The table below lists the calculated band gap and ionisation energy of 8 films with (100) faces. All values were obtained with r2SCAN in VASP 6.6.1.

```
crystal          crystal structure             film  band gap (eV)  ionisation energy (eV)
CaLaAlO4(100)                 I4mm            9.3 Å          3.169                     4.5
SiGe(100)                     Ama2  9.8 Å, H-capped          1.218                     4.6
KAuS(100)                     Cmcm            6.3 Å          2.491                     4.7
ThSO(100)                   P4/nmm            9.8 Å          2.330                     5.2
Cd5TeSe2S2(100)              I-4m2            6.5 Å          1.566                     5.5
SiGeO4(100)                   P2_1           13.0 Å          1.986                     7.2
KHF2(100)                   I4/mcm           11.2 Å          7.814                     8.7
WO3(100)                    P4/ncc           13.1 Å          1.435                     9.0
```

The ionisation energy ranges from 4.5 eV for CaLaAlO4(100) up to 9.0 eV for WO3(100). The data give no clear sign that the band gap depends on the ionisation energy in this set.